### Data on substitution energy and distance to the site's neighbours for point defects in crystals that contain arsenic

Calculations with PET-OMAD-S in UPET supplied the substitution energy and distance to the site's neighbours shown here for 17 point defects in crystals that contain arsenic.

| crystal | crystal structure | defect | substitution energy (eV) | mean distance to neighbours (Å) |
|---|---|---|---|---|
| In5As3P2 | R3m | C-doped, cell of 30 atoms | 3.151 | 2.239 |
| Al2Ga3SbAs4 | R3m | Pb-doped, cell of 30 atoms | 1.381 | 2.730 |
| GaIn2As3 | P3m1 | Si-doped, cell of 36 atoms | 1.304 | 2.542 |
| ZrTiAs2 | P-6m2 | Si-doped, cell of 32 atoms | 1.093 | 2.729 |
| AlGaBiAs | R3m | Pb-doped, cell of 28 atoms | 0.967 | 2.873 |
| GaInAsP | P-4m2 | Cd-doped, +1.5% biaxial strain in the (001) plane, cell of 32 atoms | 0.864 | 2.559 |
| TaSiAs | P4/nmm | Al-doped, cell of 24 atoms | 0.555 | 2.585 |
| KCu4As2 | R-3m | Si-doped, cell of 28 atoms | 0.499 | 2.433 |
| Al2GaAs2P | Cm | Te-doped, cell of 36 atoms | 0.484 | 2.665 |
| Sn4As3P | Pm-3m | Sb-doped, cell of 32 atoms | 0.289 | 2.846 |
| Ga5BiAs4 | Imm2 | P-doped, cell of 30 atoms | -0.111 | 2.385 |
| GaInSbAs | P3m1 | S-doped, cell of 36 atoms | -0.116 | 2.624 |
| ZnSiAs2 | I-42d | Al-doped, cell of 32 atoms | -0.250 | 2.427 |
| HfTiGa2As2 | C2 | Zr-doped, cell of 36 atoms | -0.497 | 2.874 |
| In4As3P | Pmm2 | S-doped, cell of 32 atoms | -0.595 | 2.649 |
| Cu3AsS4 | I-42m | P-doped, cell of 32 atoms | -0.629 | 2.115 |
| GaInAsN | I2_12_12_1 | Al-doped, cell of 32 atoms | -1.157 | 2.217 |

Between distance to the site's neighbours and substitution energy, the table shows no evident link. Neutral defects only, with energies for atoms exchanged with the pure elements.